This table covers 8 crystals of space group R-3m that contain nitrogen. It shows band gap, lattice parameter c, density and volume per atom. Each value is a BEEF-vdW result from VASP.

| crystal | band gap (eV) | c (Å) | density (g/cm³) | volume per atom (Å³) |
|---|---|---|---|---|
| BaZrN2 | 0.00 | 18.97 | 6.587 | 16.171 |
| ZrPbN2 | 0.21 | 18.37 | 8.917 | 15.197 |
| SrZrN2 | 0.38 | 17.84 | 5.792 | 14.827 |
| CaZrN2 | 0.58 | 16.89 | 4.903 | 13.489 |
| MgSn3C4N8 | 1.00 | 14.84 | 3.643 | 15.398 |
| CdCN2 | 2.34 | 14.68 | 4.524 | 13.988 |
| MgZn3C4N8 | 2.06 | 14.16 | 3.528 | 11.193 |
| ZnCN2 | 2.15 | 14.12 | 3.914 | 11.180 |

As a rule, a larger band gap goes with a smaller lattice parameter c. Some crystals may not follow it. CdCN2 goes against this. Its band gap is larger than that of MgZn3C4N8, 2.34 eV against 2.06 eV. Yet its lattice parameter c is larger: 14.68 Å against 14.16 Å. In the series CaZrN2 16.89 Å, SrZrN2 17.84 Å, BaZrN2 18.97 Å, only one element is replaced, down the same group. The lattice parameter c grows step by step. A mean lattice parameter c of 18.02 Å holds for the 4 crystals that contain zirconium. The remaining crystals average 14.45 Å.